### Maximum zone-centre phonon frequency without LO shift, bulk modulus, Young's modulus and formation energy for a set of crystals that contain titanium

The maximum zone-centre phonon frequency without LO shift, bulk modulus, Young's modulus and formation energy were calculated for 11 crystals that contain titanium. The method is SevenNet-l3i5. The program is SevenNet 0.13.0.

| crystal | structure | max. phonon at Γ, no LO shift (cm⁻¹) | bulk modulus (GPa) | Young's modulus (GPa) | formation energy (eV/atom) |
|---|---|---|---|---|---|
| SrMg4Ti | P-6m2 | 319.8 | 30.72 | 29.7 | 0.1460 |
| TiAl2Ni | P3m1 | 367.5 | 114.43 | 64.1 | -0.2465 |
| TiAl2Mo3C2 | P3m1 | 622.9 | 159.59 | 169.7 | -0.3676 |
| Ca3TiAs2C | P-6m2 | 475.5 | 64.71 | 38.6 | -0.5073 |
| TiTaNbSi6 | P2 | 396.3 | 169.79 | 186.7 | -0.5345 |
| Zr3Ti3In2C2 | P-4m2 | 562.5 | 139.36 | 149.9 | -0.5761 |
| TiIrRu2Si4 | Pm | 410.0 | 193.18 | 139.7 | -0.6066 |
| Ti3Co3Si2Ge | P-62m | 386.2 | 155.68 | 176.0 | -0.7518 |
| Ti5AlSiC3 | R3m | 678.8 | 159.69 | 221.3 | -0.8417 |
| HfTiTaN3 | P3m1 | 498.8 | 271.41 | 230.7 | -1.4828 |
| CaZrTi2O6 | Fm-3m | 833.6 | 179.85 | 182.7 | -2.6946 |

The Young's modulus and the bulk modulus tend to rise together. A higher Young's modulus mostly goes with a higher bulk modulus. Compare Ti3Co3Si2Ge and TiIrRu2Si4. Ti3Co3Si2Ge has a higher Young's modulus, 176.0 GPa against 139.7 GPa. Yet its bulk modulus is lower, 155.68 GPa against 193.18 GPa. The largest value of the bulk modulus is 271.41 GPa, for HfTiTaN3. The smallest is 30.72 GPa, for SrMg4Ti.